**Band gaps of crystals of space group P3m1, calculated values**

For this sheet I ran PBE calculations in PySCF on 16 crystals of space group P3m1. The table gives the resulting band gaps. I took the crystal structures from earlier relaxations with PBEsol. I obtained the mean atomic mass from the formula of each crystal, not from the calculations.

| crystal | mean atomic mass (u) | band gap (eV) |
|---|---|---|
| AuSbSe2 | 119 | 0.0 |
| AlGa3In2Sb6 | 100 | 0.0 |
| GePbC | 97 | 0.0 |
| CuSbSe2 | 86 | 0.0 |
| AlIn2As3 | 80 | 0.3 |
| AlGa3In2As6 | 76 | 0.0 |
| SiGe2Sn | 73 | 0.0 |
| LuYO3 | 62 | 4.3 |
| SnGeSiC | 58 | 0.0 |
| AlGa3In2P6 | 54 | 0.7 |
| In3BN4 | 51 | 0.2 |
| Al2GaAs2P | 51 | 1.4 |
| AlGa5P6 | 47 | 1.5 |
| AlGa3In2N6 | 46 | 0.5 |
| ScGa2InN4 | 44 | 1.2 |
| ScAlN2 | 25 | 3.3 |

The band gap and the mean atomic mass tend to move in opposite directions: where the band gap is larger, the mean atomic mass is mostly lower. The tendency does not hold for LuYO3 and AlGa3In2N6: although the band gap of LuYO3 (4.3 eV) is larger than that of AlGa3In2N6 (0.5 eV), the mean atomic mass of LuYO3 (62 u) is higher than that of AlGa3In2N6 (46 u). The same happens for AlIn2As3 and SnGeSiC. Of the two, AlIn2As3 has the larger band gap (0.3 eV, compared with 0.0 eV for SnGeSiC), and still its mean atomic mass, 80 u, is higher than the 58 u I get for SnGeSiC. I find no steady trend in the band gap as one element is replaced by the next heavier one in its group: AlGa3In2N6 0.5 eV, AlGa3In2P6 0.7 eV, AlGa3In2As6 0.0 eV, AlGa3In2Sb6 0.0 eV.